Listed here are 10 crystals that contain silicon together with their volume per atom and Debye temperature, as calculated in the unnamed plane-wave code at the r2SCAN level.

| crystal | volume per atom (Å³) | elastic Debye temperature (K) |
|---|---|---|
| SiPb (NiAs type) | 25.08 | 182 |
| CdCu2SiTe4 (Aem2) | 28.31 | 199 |
| SiSn5 (P-3m1) | 32.60 | 240 |
| Si4GeSn3 (P-43m) | 25.69 | 361 |
| V3Si (Pm-3n) | 12.79 | 387 |
| LiCoIrSi (F-43m) | 11.05 | 507 |
| ZnSiP2 (P-4m2) | 18.86 | 515 |
| Si7Sn (P-43m) | 21.74 | 525 |
| MoSiC2 (P3m1) | 11.54 | 609 |
| Fe2Si3Ge (I4mm) | 12.64 | 672 |

- Of the crystals listed, Fe2Si3Ge has the highest Debye temperature (672 K) and SiPb the lowest (182 K).
- There is a broad tendency for the volume per atom to fall as the Debye temperature rises, with some exceptions.
- SiSn5 does not follow this pattern: its Debye temperature is higher than that of SiPb (240 K against 182 K), yet its volume per atom is larger (32.60 Å³ against 25.08 Å³).